A table of shear modulus, bulk modulus and density for crystals of space group I4mm

The table below lists the shear modulus, bulk modulus and density of 12 crystals of space group I4mm, all calculated with MACE-MPA-0 in MACE.

| crystal | shear modulus (GPa) | bulk modulus (GPa) | density (g/cm³) |
|---|---|---|---|
| TiTaNbC3 | 208.3 | 323.0 | 9.1 |
| FeCoPt | 82.9 | 196.6 | 13.1 |
| Pt3IrSi4 | 68.3 | 195.8 | 12.9 |
| NiPt3Si4 | 67.8 | 195.1 | 11.4 |
| Zn2FeRu3Si2 | 79.1 | 175.7 | 8.7 |
| AlNiCu | 37.6 | 144.9 | 6.8 |
| Ba3HfSnO7 | 63.9 | 117.7 | 7.1 |
| MnFeNi | 75.1 | 112.4 | 8.2 |
| LaCo2SiGe | 67.0 | 109.5 | 7.1 |
| BaSrRuO4 | 40.5 | 103.2 | 6.2 |
| KLaCrO4 | 33.6 | 95.1 | 5.2 |
| ScBiTeO2 | 26.7 | 78.9 | 7.4 |

Of all entries, FeCoPt has the highest density at 13.1 g/cm³, and KLaCrO4 has the lowest density at 5.2 g/cm³. On the whole, density and bulk modulus go together here: where the density is higher, the bulk modulus is usually higher too. Exceptions exist. For ScBiTeO2, the density is 7.4 g/cm³ and the bulk modulus 78.9 GPa, for AlNiCu they are 6.8 g/cm³ and 144.9 GPa, so the density of ScBiTeO2 is higher while its bulk modulus is lower.